The following data cover 19 crystals of two elements. Their density and volume per atom were calculated with PBEsol+D3(BJ), using VASP 6.6.1. The mean atomic mass requires no calculation, being determined by the formula.

```
crystal,structure,density (g/cm³),mean atomic mass (u),volume per atom (Å³)
BiTe,rock salt,8.88,168.29,31.5
Ta4O,P4/mmm,16.66,147.96,14.8
Cd3Ir,Cu3Au type,13.00,132.36,16.9
LaIn,CsCl type,7.48,126.86,28.1
AlPt,CsCl type,13.26,111.03,13.9
NbTe,WC type,9.09,110.25,20.1
TiTe2,CdI2 type,7.13,101.02,23.5
WC,WC type,16.04,97.93,10.1
HfC,rock salt,13.21,95.25,12.0
YCu,CsCl type,6.62,76.23,19.1
GaAs,wurtzite,5.45,72.32,22.0
La2O3,P-3m1,6.97,65.16,15.5
MoSi2,I4/mmm,6.53,50.71,12.9
ZnO,Cmmm,6.13,40.69,11.0
TiAl,CsCl type,4.12,37.42,15.1
TiSi2,Fddd,4.34,34.68,13.3
TiAl3,I4/mmm,3.56,32.20,15.0
TiO,NiAs type,5.79,31.93,9.2
MgB2,P6/mmm,2.76,15.31,9.2
```

- Of the crystals listed, Ta4O has the highest density (16.66 g/cm³) and MgB2 the lowest density (2.76 g/cm³).
- On the whole, a higher density goes with a higher mean atomic mass.
- The tendency does not hold for WC and BiTe. Here the crystal with the higher density, WC (16.04 g/cm³ against 8.88 g/cm³), has the lower mean atomic mass (97.93 u against 168.29 u).
- The lower density of BiTe compared with WC, despite its heavier atoms, comes from its larger volume per atom, 31.5 Å³ as opposed to 10.1 Å³. Density is mean atomic mass over volume per atom.
- Of the crystals listed, 5 contain titanium. Their mean density is 4.99 g/cm³, compared with 9.43 g/cm³ for the others.